## Crystals that contain selenium, calculated Poisson's ratio, transverse speed of sound, shear modulus and formation energy

This table holds calculated Poisson's ratio, transverse speed of sound, shear modulus and formation energy for 9 crystals that contain selenium. The method is rVV10, and the program is the unnamed code.

\begin{tabular}{lrrrr}
\hline
crystal & Poisson's ratio & transverse speed of sound (km/s) & shear modulus (GPa) & formation energy (eV/atom) \\
\hline
GeSe (rock salt) & 0.20 & 2.80 & 42 & -0.2585 \\
ZrSe2 (I4\_1/amd) & 0.24 & 2.39 & 29 & -1.1745 \\
Sb4TeSe5 (Cm) & 0.25 & 1.95 & 22 & -0.2370 \\
Te5Se (C2) & 0.26 & 1.63 & 15 & -0.0022 \\
GeSe (NiAs type) & 0.27 & 2.40 & 30 & -0.1924 \\
ZrSe2 (P2\_1/c) & 0.27 & 2.21 & 28 & -1.2269 \\
TeSe (C2) & 0.27 & 1.64 & 15 & -0.0180 \\
TeSe5 (C2) & 0.27 & 1.67 & 14 & -0.0026 \\
Sc2Se3 (Pnma) & 0.29 & 2.65 & 35 & -1.5909 \\
\hline
\end{tabular}

By and large, the crystals with the higher shear modulus are also those with the higher transverse speed of sound. Te5Se and TeSe5 break the pattern. The shear modulus of Te5Se is higher (15 GPa against 14 GPa), but its transverse speed of sound is lower (1.63 km/s against 1.67 km/s). The 4 crystals that contain tellurium have a mean transverse speed of sound of 1.72 km/s. The others average 2.49 km/s.